This file holds mean nearest-neighbour distance, density of states near the Fermi level, work function and surface energy for 8 films with (110) faces. The values come from PBEsol calculations run in the unnamed code.

\begin{tabular}{lrrrrrr}
\hline
crystal & crystal structure & film & mean nearest-neighbour distance (Å) & DOS within 0.2 eV of the Fermi level (states/eV per atom) & work function (eV) & surface energy (J/m²) \\
\hline
Zr3AlIn2(110) & P4/mmm & 8.7 Å & 2.98 & 1.00 & 3.896 & 1.5 \\
Pt(110) & fcc & 6.9 Å & 2.65 & 1.86 & 5.196 & 2.3 \\
ScVSi4(110) & F222 & 4.1 Å & 2.51 & 0.56 & 3.768 & 1.4 \\
CoPd(110) & Pmmm & 8.5 Å & 2.46 & 0.98 & 5.091 & 1.9 \\
CoNiRuGe6(110) & Imm2 & 9.8 Å & 2.42 & 0.61 & 4.751 & 1.0 \\
Y4TaN5(110) & I4 & 15.8 Å & 2.21 & 0.35 & 2.202 & 1.9 \\
Hf3TiC4(110) & P4/mmm & 6.8 Å & 2.20 & 0.19 & 4.065 & 1.9 \\
WO2(110) & P4\_2/mnm & 14.0 Å & 1.95 & 0.32 & 5.205 & 1.7 \\
\hline
\end{tabular}

The table shows a trend. Where the mean nearest-neighbour distance is larger, the density of states near the Fermi level is mostly higher. One exception is Zr3AlIn2(110). It has a larger mean nearest-neighbour distance than Pt(110) (2.98 Å against 2.65 Å), but its density of states near the Fermi level is lower (1.00 states/eV per atom against 1.86 states/eV per atom). Among these crystals, the density of states near the Fermi level of Pt(110) is highest, at 1.86 states/eV per atom. The density of states near the Fermi level of Hf3TiC4(110) is lowest, at 0.19 states/eV per atom.